This entry collects Fermi velocity, volume per atom and density of states near the Fermi level for 7 crystals of four elements. None of the values is measured: I calculated all of them in GPAW 26.7.0 with LDA.

<table>
<tr><th>crystal</th><th>structure</th><th>mean Fermi velocity (×10⁵ m/s)</th><th>volume per atom (Å³)</th><th>DOS within 0.2 eV of the Fermi level (states/eV per atom)</th></tr>
<tr><td>LiAlPCl</td><td>R3m</td><td>2.4</td><td>21.2</td><td>0.41</td></tr>
<tr><td>InAuPdSn</td><td>P3m1</td><td>8.2</td><td>20.2</td><td>0.48</td></tr>
<tr><td>ScAlCdCu</td><td>F-43m</td><td>6.4</td><td>16.1</td><td>0.36</td></tr>
<tr><td>LiMgPtSn</td><td>F-43m</td><td>9.9</td><td>16.0</td><td>0.26</td></tr>
<tr><td>LiAgPtSn</td><td>F-43m</td><td>10.6</td><td>15.9</td><td>0.30</td></tr>
<tr><td>WMoSiC</td><td>Pmm2</td><td>4.1</td><td>12.4</td><td>0.46</td></tr>
<tr><td>TaMoCN</td><td>P4/mmm</td><td>5.7</td><td>10.2</td><td>0.59</td></tr>
</table>

No crystal here exceeds the volume per atom of LiAlPCl, which is 21.2 Å³, and none falls below that of TaMoCN, which is 10.2 Å³. I find no clear connection between density of states near the Fermi level and volume per atom among these crystals.

Not all of these crystals need be possible to make, and calculations of this kind cannot settle the question. Some exist only on paper.